The table below lists the density of states near the Fermi level and mean nearest-neighbour distance of 10 films with (110) faces that contain iron, all of which were calculated with PBEsol in GPAW 26.7.0.

| crystal | crystal structure | film | DOS within 0.2 eV of the Fermi level (states/eV per atom) | mean nearest-neighbour distance (Å) |
|---|---|---|---|---|
| GaFe2Co3(110) | P4/mmm | 8.0 Å | 0.62 | 2.38 |
| FeCo2Si(110) | Heusler | 3.9 Å | 0.81 | 2.36 |
| NbFeCoSi(110) | F-43m | 4.1 Å | 0.91 | 2.36 |
| Fe3Si(110) | Fm-3m | 5.9 Å | 0.91 | 2.39 |
| Fe5Cu2(110) | – | 14 Å, Cu at the surface | 0.99 | 2.42 |
| Fe5Ni2(110) | – | 14 Å, Ni at the surface | 1.03 | 2.39 |
| FeRu2Sn(110) | Heusler | 8.7 Å | 1.04 | 2.57 |
| MnAl2Fe(110) | P4/mmm | 6.1 Å | 1.13 | 2.47 |
| Fe(110) | bcc | 5.9 Å | 1.16 | 2.43 |
| FeRh2(110) | – | 8 Å, Fe at the surface | 1.28 | 2.50 |

The density of states near the Fermi level ranges from 0.62 states/eV per atom for GaFe2Co3(110), which has the lowest density of states near the Fermi level, up to 1.28 states/eV per atom for FeRh2(110), which has the highest density of states near the Fermi level. There is a tendency in the table for a larger mean nearest-neighbour distance to go together with a higher density of states near the Fermi level, even if not every crystal fits it. Not all crystals fit this pattern, as the case of FeRu2Sn(110) and Fe(110) shows: the mean nearest-neighbour distance of FeRu2Sn(110) is larger (2.57 Å against 2.43 Å), while its density of states near the Fermi level is lower (1.04 states/eV per atom against 1.16 states/eV per atom). The 3 crystals that contain cobalt have a mean density of states near the Fermi level of 0.78 states/eV per atom, compared with 1.08 states/eV per atom for the rest.